### Crystals that contain copper and their formation energy, density and volume per atom

Each of the 14 crystals that contain copper below appears with its formation energy, density and volume per atom, computed with PBE in Quantum ESPRESSO 7.5.

```
crystal              formation energy (eV/atom)  density (g/cm³)  volume per atom (Å³)
LiCuH2 (I-42d)                          −0.1869              3.5                   8.5
Li3CuO3 (P4_2/mnm)                      −1.4987              3.2                   9.9
Ni3Cu (Pmmm)                             0.0313              9.0                  11.1
NbCu5 (P6_322)                           0.1568              8.7                  13.1
Sc2Cu3Ru3C2 (Pmmm)                      −0.0803              7.7                  13.2
Ni2CuGe2 (Pmma)                         −0.2056              8.1                  13.3
Cu3Pd2 (R-3m)                           −0.0300             10.0                  13.5
Zn3Cu7Au2 (P321)                        −0.0496             10.6                  13.6
Al5Cu5Ru2 (R3)                          −0.1956              6.7                  13.6
TaCu (NiAs type)                         0.5873             12.4                  16.4
V2CuAuSe4 (P-6m2)                       −0.3727              7.3                  19.3
Cu2BrCl (Cm)                            −0.3480              4.7                  21.5
In4Cu (Ccce)                             0.0170              7.2                  24.0
SrCaCu2Se4 (P4/mmm)                     −0.9335              4.9                  24.2
```

- There is a tendency for the density to be higher where the formation energy is higher.
- This does not hold for LiCuH2 and V2CuAuSe4. The formation energy of LiCuH2 is higher (−0.1869 eV/atom against −0.3727 eV/atom), while its density is lower (3.5 g/cm³ against 7.3 g/cm³).
- For density, the extremes are TaCu with 12.4 g/cm³ and Li3CuO3 with 3.2 g/cm³.